Crystals that contain sulfur and their minimum direct gaps

We calculated the minimum direct gaps of 7 crystals that contain sulfur at the SG4 level with VASP 6.6.1. The values are listed in the table below. All calculations used structures that had been relaxed beforehand with HSE06. The mean atomic mass requires no calculation, being determined by the composition of each crystal.

```
crystal,structure,mean atomic mass (u),minimum direct gap (eV)
MgS,P6_3mc,28.18,3.293
MgS,P3m1,28.18,3.292
ZnS,P6_3mc,48.72,1.990
ZnS,P3m1,48.72,1.978
CdS,P3m1,72.23,1.045
CdS,P6_3mc,72.23,1.042
Pb7Se2S5,C2/m,126.33,0.289
```

On the whole, the mean atomic mass tends to be lower where the minimum direct gap is larger. MgS (P6_3mc) shows the largest minimum direct gap of all entries, 3.293 eV. At the other end of the range lies Pb7Se2S5, with 0.289 eV.